This page collects calculated density of states near the Fermi level, elastic constant C13 and Debye temperature for 8 crystals of space group P3m1. The calculations were carried out in VASP 6.6.1 at the r2SCAN level. Mean atomic masses are taken from the formulas and are not results of the calculations.

```
crystal,DOS within 0.2 eV of the Fermi level (states/eV per atom),C13 (GPa),mean atomic mass (u),elastic Debye temperature (K)
AlGaBi2,0.02,18.99,128.67,201.6
GeSn,0.47,27.11,95.67,255.8
AlIn3Sb3N,0.14,34.23,93.84,183.8
Al4Bi2SbP,0.02,26.05,84.83,265.6
TiNb2SiC4,0.46,166.59,38.73,499.5
Si5C,0.06,55.09,25.41,694.8
Si2C,0.16,102.69,22.73,793.0
SiC,0.16,36.97,20.05,1143.4
```

A tendency can be seen for the elastic constant C13 to be lower in crystals whose mean atomic mass is higher. An exception is found for TiNb2SiC4 and SiC: the mean atomic mass of TiNb2SiC4 is higher (38.73 u against 20.05 u), yet its elastic constant C13 is higher (166.59 GPa against 36.97 GPa). Among the listed crystals, 4 contain carbon. Their mean elastic constant C13 is 90.34 GPa, against 26.59 GPa for the others.